## Computed volume per atom and band gap for a set of crystals that contain cerium

The following table holds results for 7 crystals that contain cerium, namely their volume per atom and band gap. These were computed with PBE+D3(BJ) in GPAW.

```
crystal      structure  volume per atom (Å³)  band gap (eV)
LaCeTe6           Amm2                30.265           0.00
CeSeO     half-Heusler                20.529           0.94
CeZrS2O2           R3m                18.098           1.07
CeTeO     half-Heusler                24.808           0.69
CeSO              P3m1                19.418           0.35
CeSO      half-Heusler                18.521           1.11
CeTe3             Cmcm                29.596           0.00
```

Across most of the table, the crystals with a larger volume per atom are the ones with a smaller band gap. CeSO (P3m1) and CeSeO are one counterexample. The volume per atom of CeSeO (20.529 Å³) is larger than that of CeSO (P3m1) (19.418 Å³), but the band gap of CeSeO (0.94 eV) is larger than that of CeSO (P3m1) (0.35 eV). If only the 3 crystals that contain tellurium are considered, the mean volume per atom is 28.223 Å³. The remaining crystals give a mean of 19.142 Å³. Of the crystals in the table, LaCeTe6 has the largest volume per atom, at 30.265 Å³, and CeZrS2O2 has the smallest, at 18.098 Å³.

Calculations with PBE+D3(BJ) generally give band gaps that are smaller than the measured ones.